## Crystals of space group Pc: calculated formation energy, density and mean nearest-neighbour distance

Calculated values of the formation energy, density and mean nearest-neighbour distance are presented for 10 crystals of space group Pc. The calculations were carried out with the unnamed code at the PBEsol level.

```
crystal	formation energy (eV/atom)	density (g/cm³)	mean nearest-neighbour distance (Å)
Mn2Fe2CoNiPt2	0.093	12.1	2.49
WMoO4	-2.033	8.7	1.97
HfVO4	-2.935	7.8	1.89
TaAlO4	-2.970	7.7	1.87
PdPtBr4	-0.410	6.4	2.43
ZrVO4	-2.919	5.4	1.90
AlGa2BAs2N2	-0.243	5.1	1.88
AlBSbAs	0.195	4.8	2.24
Si3Ge3Sn2	0.106	4.6	2.45
SnSiO4	-2.084	3.5	1.73
```

On the whole, the data show a positive tendency, with a larger mean nearest-neighbour distance mostly found alongside a higher formation energy. Comparing AlGa2BAs2N2 with WMoO4 illustrates a departure from the trend. With a formation energy of -0.243 eV/atom against -2.033 eV/atom, AlGa2BAs2N2 might be expected to follow the pattern, yet its mean nearest-neighbour distance of 1.88 Å is smaller than the 1.97 Å found for WMoO4. A second counter-example is provided by AlBSbAs and Mn2Fe2CoNiPt2, where AlBSbAs has the higher formation energy (0.195 eV/atom and 0.093 eV/atom, respectively) but its mean nearest-neighbour distance is smaller (2.24 Å and 2.49 Å, respectively). Across the table, the formation energy spans from -2.970 eV/atom in TaAlO4 up to 0.195 eV/atom in AlBSbAs.